### Substitution energy, distance to the site's neighbours and change in volume per atom in antimony-doped crystals that contain silicon

For 11 antimony-doped crystals that contain silicon, we calculated the substitution energy, distance to the site's neighbours and change in volume per atom with PBE, using VASP. The results are collected in the table that follows.

| crystal | crystal structure | defect | substitution energy (eV) | mean distance to neighbours (Å) | change in volume (%) |
|---|---|---|---|---|---|
| SiSn | P3m1 | Sb-doped, cell of 24 atoms | 0.613 | 2.67 | 0.48 |
| Si4GeSn3 | P-43m | Sb-doped, cell of 32 atoms | 0.777 | 2.68 | 2.05 |
| MoSiC2 | P-4m2 | Sb-doped, cell of 32 atoms | 0.917 | 2.19 | 1.09 |
| Si3Ge2 | Cm | Sb-doped, cell of 30 atoms | 1.032 | 2.63 | 1.88 |
| Si3Ge | R-3m | Sb-doped, cell of 32 atoms | 1.046 | 2.58 | 1.18 |
| HfPdSi | Pnma | Sb-doped, cell of 24 atoms | 1.285 | 2.80 | 2.74 |
| SnSiO4 | C222_1 | Sb-doped, cell of 24 atoms | 1.314 | 2.00 | 1.23 |
| NiSi2 | fluorite | Sb-doped, cell of 24 atoms | 1.678 | 2.49 | 4.44 |
| HfTiSi2 | P2_1/m | Sb-doped, cell of 32 atoms | 2.080 | 2.77 | 2.17 |
| RuSi | P2_13 | Sb-doped, cell of 32 atoms | 2.211 | 2.82 | 2.36 |
| Co3IrSi4 | R3 | Sb-doped, cell of 32 atoms | 2.401 | 2.71 | 2.49 |

Crystals with a higher substitution energy tend to have a larger change in volume per atom as well. One exception is Sb-doped Si3Ge. Its substitution energy of 1.046 eV is higher than the 0.777 eV of Sb-doped Si4GeSn3, but its change in volume per atom, at 1.18 %, is smaller than that of Sb-doped Si4GeSn3, at 2.05 %. If we separate the 3 crystals that contain tin from the rest, the mean substitution energy comes to 0.901 eV for that group and 1.581 eV for the others. No crystal here exceeds Sb-doped Co3IrSi4 in substitution energy, which reaches 2.401 eV, and none falls below Sb-doped SiSn, at 0.613 eV.